The table below gathers 8 crystals of space group R3m that contain chlorine and gives their formation energy, volume per atom and band gap, all calculated with PBE+D3 in SIESTA 5.4.2.

```
crystal      formation energy (eV/atom)  volume per atom (Å³)  band gap (eV)
KLiICl                          −1.8435                29.603          3.746
NaLiICl                         −1.7603                24.903          3.466
BaCaCl2F2                       −3.4365                23.497          5.965
NaAgBrCl                        −1.2423                23.785          2.470
KClO3                           −0.9303                15.916          4.528
CsClO3                          −0.9763                19.170          4.820
RbClO3                          −0.9492                17.163          4.684
KNaLi2I2Cl2                     −1.7985                27.116          3.546
```

The volume per atom spans a range from 15.916 Å³ for KClO3 up to 29.603 Å³ for KLiICl. There is a general trend linking the two properties. Crystals whose formation energy is higher mostly have a volume per atom that is smaller. Not every crystal follows suit. Although NaLiICl exceeds BaCaCl2F2 in formation energy, with −1.7603 eV/atom against −3.4365 eV/atom, its volume per atom of 24.903 Å³ is larger than that of BaCaCl2F2, which is 23.497 Å³. When only one element changes, down a group of the periodic table, the volume per atom rises each time: KClO3 15.916 Å³, RbClO3 17.163 Å³, CsClO3 19.170 Å³.